## Crystals of space group R3: density of states near the Fermi level, formation energy and band gap

The table lists the density of states near the Fermi level, formation energy and band gap of 8 crystals of space group R3, calculated with PBEsol in Quantum ESPRESSO. Unlike the other columns, the mean atomic mass is fixed by the chemical formula.

| crystal | DOS within 0.2 eV of the Fermi level (states/eV per atom) | formation energy (eV/atom) | mean atomic mass (u) | band gap (eV) |
|---|---|---|---|---|
| V2AlGaO6 | 0.57 | -2.374 | 29 | 0.000 |
| TiFe3O6 | 0.52 | -1.789 | 31 | 0.000 |
| V3NiSi4 | 0.70 | -0.498 | 40 | 0.000 |
| TiCuSn2O6 | 0.40 | -1.710 | 44 | 0.000 |
| CdCuSn2O6 | 0.35 | -1.297 | 51 | 0.000 |
| Fe3Co3Pd | 0.84 | 0.064 | 64 | 0.000 |
| Ti3MoGe4 | 0.77 | -0.487 | 66 | 0.000 |
| Mg2HfGeSe6 | 0.13 | -0.854 | 77 | 0.000 |

In the table, Fe3Co3Pd has the highest formation energy, at 0.064 eV/atom, and V2AlGaO6 has the lowest formation energy, at -2.374 eV/atom. A higher mean atomic mass generally goes with a higher formation energy. CdCuSn2O6 and V3NiSi4 run against this tendency. CdCuSn2O6 has the higher mean atomic mass, 51 u against 40 u, but its formation energy, -1.297 eV/atom, is lower than the -0.498 eV/atom of V3NiSi4. Mg2HfGeSe6 and Fe3Co3Pd deviate too: the higher mean atomic mass belongs to Mg2HfGeSe6 (77 u, against 64 u for Fe3Co3Pd), but so does the lower formation energy (-0.854 eV/atom, against 0.064 eV/atom). Of the crystals in the table, 4 contain oxygen. Their mean formation energy is -1.792 eV/atom, against -0.444 eV/atom for the remaining ones.